Calculated maximum atomic spin moment and effective electron mass for crystals of three elements

The 10 crystals of three elements in the following table were each treated with mBJ in VASP, and the table shows the calculated maximum atomic spin moment and effective electron mass. The crystal structures had been relaxed with PBEsol before these calculations were carried out.

<table>
<tr><th>crystal</th><th>structure</th><th>max. spin moment of an atom (μB)</th><th>electron mass (mₑ)</th></tr>
<tr><td>Li2FeO4</td><td>Cmcm</td><td>0.89</td><td>1.8</td></tr>
<tr><td>ZnNi3O4</td><td>R-3m</td><td>1.73</td><td>0.4</td></tr>
<tr><td>MgNiO2</td><td>R-3m</td><td>1.77</td><td>2.4</td></tr>
<tr><td>Ni3P2O8</td><td>P2_1/c</td><td>1.83</td><td>3.5</td></tr>
<tr><td>MgCo2O3</td><td>P3m1</td><td>2.73</td><td>0.4</td></tr>
<tr><td>ZnCoF4</td><td>Cmmm</td><td>2.86</td><td>0.6</td></tr>
<tr><td>CdCoF4</td><td>Cmmm</td><td>2.86</td><td>0.6</td></tr>
<tr><td>BiFeO3</td><td>R3c</td><td>3.99</td><td>4.5</td></tr>
<tr><td>MnSiN2</td><td>Pna2_1</td><td>4.12</td><td>2.8</td></tr>
<tr><td>MnZnS2</td><td>Cm</td><td>4.25</td><td>1.4</td></tr>
</table>

For this set of crystals, the maximum atomic spin moment neither rises nor falls consistently with the effective electron mass. The largest maximum atomic spin moment here is that of MnZnS2, 4.25 μB, and the smallest is found for Li2FeO4, 0.89 μB.